Here we collect the elastic constant C12, effective electron mass and elastic constant C11 of 7 crystals of three elements. The values come from calculations with r2SCAN, run in VASP 6.6.1.

```
crystal,C12 (GPa),electron mass (mₑ),C11 (GPa)
Mg4AsBr5 (P-62m),33.61,0.27,40.86
AlGa2As3 (P3m1),42.87,0.08,145.94
RbMgBi (P4/nmm),7.00,0.10,48.78
ThBrN (P4/nmm),49.91,0.78,166.01
Na3AgO (Pm-3m),21.35,0.23,73.30
Sc4InN5 (I4/m),111.71,0.52,381.45
MgSb2O6 (P-42_1m),157.90,0.25,240.20
```

In most cases, a higher elastic constant C11 comes with a higher elastic constant C12. An exception is RbMgBi. Its elastic constant C11 of 48.78 GPa is higher than the 40.86 GPa of Mg4AsBr5. Its elastic constant C12 of 7.00 GPa is lower than the 33.61 GPa of Mg4AsBr5. In this table, the elastic constant C11 of Sc4InN5 is the highest, at 381.45 GPa. That of Mg4AsBr5 is the lowest, at 40.86 GPa.